Below, the gap between filled and empty levels and maximum atomic spin moment are listed for 13 nitrogen-doped crystals. These values were obtained from calculations with HSE06 in VASP 6.6.1. The crystal structures had been relaxed with r2SCAN before these calculations were made.

```
crystal,crystal structure,defect,gap between filled and empty levels (eV),max. spin moment of an atom (μB)
Ba2LaRuO6,R-3,"N-doped, cell of 30 atoms",1.7,2.20
NiMoO4,P2/c,"N-doped, cell of 24 atoms",0.5,1.70
Nb2Cu3O8,P-1,"N-doped, cell of 26 atoms",1.5,0.74
Ba2TiPbO6,Fm-3m,"N-doped, cell of 30 atoms",0.0,0.69
In5AgSe4S4,P-42m,"N-doped, cell of 28 atoms",1.1,0.60
B4C,R-3m,"N-doped, cell of 60 atoms",0.0,0.60
CsIO3,R3m,"N-doped, cell of 45 atoms",2.5,0.59
Al2SiO5,Pnma,"N-doped, cell of 32 atoms",3.3,0.57
YHSe,P-6m2,"N-doped, cell of 24 atoms",0.4,0.57
MgZn2O3,P3m1,"N-doped, cell of 24 atoms",0.0,0.57
NbAlO4,Pbcn,"N-doped, cell of 48 atoms",2.7,0.57
SrTiO3,I4/mcm,"N-doped, cell of 40 atoms",1.3,0.53
LuScAl2O6,P-3m1,"N-doped, cell of 30 atoms",1.3,0.52
```

For the 3 crystals that contain aluminium, the mean gap between filled and empty levels is 2.4 eV. For the remaining ones, it is 0.9 eV. When the crystals are compared by gap between filled and empty levels and by maximum atomic spin moment, no clear connection between the two is found.